Table: maximum zone-centre phonon frequency without LO shift, mean nearest-neighbour distance and density for crystals of space group R32

For 16 crystals of space group R32 we calculated the maximum zone-centre phonon frequency without LO shift, mean nearest-neighbour distance and density with MACE-MPA-0+D3(BJ) in MACE 0.3.16, and the results are in the table below. The mean atomic mass column is taken from the formula rather than from the calculations.

```
crystal     max. phonon at Γ, no LO shift (cm⁻¹)  mean atomic mass (u)  mean nearest-neighbour distance (Å)  density (g/cm³)
AlInSe3                                      271                    76                                2.581             5.53
AlInS3                                       361                    48                                2.441             4.07
BaGeO3                                       736                    52                                2.084             5.85
SrY2TiO6                                     678                    41                                2.040             4.54
LaAl2BiO6                                    734                    50                                2.019             7.53
BaZrAl2O6                                    749                    38                                2.007             5.71
BaHfAl2O6                                    757                    47                                2.005             7.03
LaYAl2O6                                     755                    38                                1.992             5.92
ZrAl2PbO6                                    761                    45                                1.986             6.99
HfAl2PbO6                                    772                    54                                1.983             8.36
AlInO3                                       672                    38                                1.975             5.92
SrZrAl2O6                                    789                    33                                1.964             5.30
LaScAl2O6                                    761                    33                                1.964             5.38
SrHfAl2O6                                    799                    42                                1.961             6.72
CaHfAl2O6                                    801                    37                                1.935             6.21
PrSc3B4O12                                  1232                    26                                1.538             3.81
```

There is a rough trend that the maximum zone-centre phonon frequency without LO shift is lower where the mean nearest-neighbour distance is larger. The trend breaks for BaZrAl2O6 and AlInO3. BaZrAl2O6 has a mean nearest-neighbour distance of 2.007 Å and AlInO3 one of 1.975 Å, yet the maximum zone-centre phonon frequency without LO shift is 749 cm⁻¹ for BaZrAl2O6 and 672 cm⁻¹ for AlInO3, so higher for BaZrAl2O6. The highest maximum zone-centre phonon frequency without LO shift in the table belongs to PrSc3B4O12 (1232 cm⁻¹), the lowest maximum zone-centre phonon frequency without LO shift to AlInSe3 (271 cm⁻¹). The mean maximum zone-centre phonon frequency without LO shift is 435 cm⁻¹ for the 3 crystals that contain indium and 794 cm⁻¹ for all other crystals in the table. Here is a series where one element moves down its group: AlInO3 672 cm⁻¹, AlInS3 361 cm⁻¹, AlInSe3 271 cm⁻¹. The maximum zone-centre phonon frequency without LO shift falls at every step.